### Density of states near the Fermi level and defect formation energy across tin interstitials

Below are density of states near the Fermi level and defect formation energy of 13 tin interstitials. All values come from PBE calculations in VASP.

| crystal | crystal structure | defect | DOS within 0.4 eV of the Fermi level (states/eV per atom) | defect formation energy (eV) |
|---|---|---|---|---|
| CaZrIn3Sn3 | P4mm | Sn interstitial, cell of 33 atoms | 0.523 | 1.68 |
| CoSn2 | I4/mcm | Sn interstitial, cell of 25 atoms | 0.510 | 4.65 |
| AgSn2 | fluorite | Sn interstitial, cell of 25 atoms | 0.434 | 0.89 |
| CdPt2Sn | P-6m2 | Sn interstitial, cell of 33 atoms | 0.362 | 0.26 |
| Sn4As3 | R-3m | Sn interstitial, cell of 29 atoms | 0.344 | 1.78 |
| GeSn | P2_1/m | Sn interstitial, cell of 25 atoms | 0.252 | 2.09 |
| GeSn3 | P-4m2 | Sn interstitial, −1.6% biaxial strain in the (001) plane, cell of 33 atoms | 0.240 | 1.94 |
| Ge3Sn | P6_3mc | Sn interstitial, cell of 33 atoms | 0.224 | 2.31 |
| Si3Sn | Pmma | Sn interstitial, cell of 33 atoms | 0.214 | 1.52 |
| SnGeSiC | P3m1 | Sn interstitial, cell of 37 atoms | 0.159 | 4.43 |
| TaSi3SnC3 | Pmm2 | Sn interstitial, cell of 33 atoms | 0.143 | −0.16 |
| Si2GeSn | R3m | Sn interstitial, cell of 53 atoms | 0.137 | 2.52 |
| ZnSnN2 | P-6m2 | Sn interstitial, cell of 33 atoms | 0.088 | 4.16 |

The defect formation energy and the density of states near the Fermi level show no clear relation in this table. Of the crystals listed, 4 contain silicon. Their mean density of states near the Fermi level is 0.163 states/eV per atom, compared with 0.331 states/eV per atom for the others. Energies are given for neutral defects, referenced to the pure elements as the source and sink of atoms.